**Films with (001) faces: mean nearest-neighbour distance, maximum atomic spin moment and surface energy**

For 7 films with (001) faces, the mean nearest-neighbour distance, maximum atomic spin moment and surface energy were calculated with PBEsol using VASP 6.6.1, and the results are given below.

| crystal | crystal structure | film | mean nearest-neighbour distance (Å) | max. spin moment of an atom (μB) | surface energy (J/m²) |
|---|---|---|---|---|---|
| FeB(001) | Cmcm | 4.4 Å | 1.93 | 1.7 | 3.50 |
| Co4Ni(001) | Immm | 12.2 Å | 2.39 | 1.8 | 2.96 |
| FeSb2(001) | Pnnm | 4.7 Å | 2.41 | 1.9 | 1.04 |
| Fe2As(001) | P4/nmm | 17.3 Å | 2.38 | 2.5 | 1.04 |
| CrSb2(001) | Pnnm | 4.7 Å | 2.62 | 3.4 | 0.86 |
| EuTe(001) | rock salt | 12.7 Å | 3.15 | 6.6 | 0.41 |
| GdB12(001) | Fm-3m | 7.5 Å | 1.75 | 6.7 | 3.94 |

GdB12(001) has the highest surface energy, 3.94 J/m², while EuTe(001) has the lowest, 0.41 J/m². A higher surface energy is, as a rule, accompanied by a smaller mean nearest-neighbour distance. Co4Ni(001) departs from this pattern relative to Fe2As(001). Its surface energy is higher, 2.96 J/m² against 1.04 J/m², while its mean nearest-neighbour distance is larger, 2.39 Å against 2.38 Å.